This table lists the maximum gap near the Fermi level and substitution energy of 10 antimony-doped crystals that contain oxygen. All values were calculated with PBEsol in VASP.

| crystal | crystal structure | defect | max. gap near the Fermi level (eV) | substitution energy (eV) |
|---|---|---|---|---|
| Zr2SiGeO8 | P-4m2 | Sb-doped, cell of 24 atoms | 2.9 | 7.42 |
| Ba2ZrO4 | I4/mmm | Sb-doped, cell of 35 atoms | 2.5 | 6.91 |
| Zr2HfTiO8 | I-4 | Sb-doped, cell of 48 atoms | 2.2 | 6.38 |
| Mg3Al2O6 | R3m | Sb-doped, cell of 44 atoms | 1.7 | 6.43 |
| Zr3GeO8 | Cmmm | Sb-doped, cell of 48 atoms | 1.7 | 6.53 |
| Ti2CdSnO6 | R3 | Sb-doped, cell of 40 atoms | 1.3 | 1.37 |
| La2SeO2 | P-3m1 | Sb-doped, cell of 30 atoms | 1.3 | 3.54 |
| Zn3CdSO3 | Pm | Sb-doped, +1.5% biaxial strain in the (001) plane, cell of 32 atoms | 0.9 | 0.94 |
| RbKSn2O3 | R-3m | Sb-doped, cell of 28 atoms | 0.8 | 1.28 |
| Cd2SnO4 | Pbam | Sb-doped, cell of 28 atoms | 0.3 | 0.71 |

Compare the substitution energy with the maximum gap near the Fermi level. On the whole, a higher substitution energy comes with a larger maximum gap near the Fermi level. Sb-doped Zr3GeO8 and Sb-doped Zr2HfTiO8 break the pattern. Sb-doped Zr3GeO8 has the higher substitution energy, at 6.53 eV against 6.38 eV. Its maximum gap near the Fermi level, 1.7 eV, is smaller than the 2.2 eV of Sb-doped Zr2HfTiO8. The largest maximum gap near the Fermi level belongs to Sb-doped Zr2SiGeO8 (2.9 eV). The smallest maximum gap near the Fermi level belongs to Sb-doped Cd2SnO4 (0.3 eV). Among the crystals that contain zirconium, 4 in all, the mean maximum gap near the Fermi level is 2.3 eV. Among the others it is 1.1 eV.

A note on the defects: they carry no charge, and their energies assume atoms are exchanged with the pure elements.